Computed values of maximum atomic spin moment, density of states near the Fermi level and degree of spin polarisation near the Fermi level for crystals that contain iron

Using r2SCAN in the unnamed code, the maximum atomic spin moment, density of states near the Fermi level and degree of spin polarisation near the Fermi level were calculated for 12 crystals that contain iron, and these values make up the table below. The geometries were not relaxed as part of these calculations, but had been relaxed beforehand with PBEsol. While the other values come from the calculations, the mean atomic mass is fixed by the formula of each crystal.

```
crystal    structure  mean atomic mass (u)  max. spin moment of an atom (μB)  DOS within 0.2 eV of the Fermi level (states/eV per atom)  degree of spin polarisation (%)
Fe2Co           Fmmm                 56.87                               2.8                                                       0.42                            37.00
Fe3Ag3Sb2       P4mm                 91.83                               2.8                                                       0.44                            37.42
Fe2B          I4/mcm                 40.83                               2.3                                                       0.48                            36.14
Fe3Ge2         P-6m2                 62.56                               2.5                                                       0.54                            33.75
FeCuSe2        P-42m                 69.33                               3.2                                                       0.58                            15.17
Fe5Ni4Pt      P4/mmm                 70.91                               3.0                                                       0.60                            53.63
Fe3Co2Pt3      P-4m2                108.83                               3.1                                                       0.65                            56.13
Fe5Ni           Cmmm                 56.32                               2.8                                                       0.70                            61.97
Fe3Sn          Fm-3m                 71.56                               2.8                                                       0.80                            57.15
FeCo2Ni3        P4mm                 58.30                               2.9                                                       0.83                            69.60
FeCo2           Cmcm                 57.90                               2.8                                                       0.88                            72.43
Fe6AgPt       P4/mmm                 79.75                               3.0                                                       0.96                            73.22
```

Of all the crystals in the table, Fe6AgPt has the highest degree of spin polarisation near the Fermi level at 73.22 %, while FeCuSe2 has the lowest degree of spin polarisation near the Fermi level at 15.17 %. The density of states near the Fermi level and the degree of spin polarisation near the Fermi level appear to be linked, since a higher density of states near the Fermi level generally comes with a higher degree of spin polarisation near the Fermi level in this set. Not all crystals fit this pattern, as the case of FeCuSe2 and Fe2Co shows: the density of states near the Fermi level of FeCuSe2 is higher (0.58 states/eV per atom against 0.42 states/eV per atom), while its degree of spin polarisation near the Fermi level is lower (15.17 % against 37.00 %).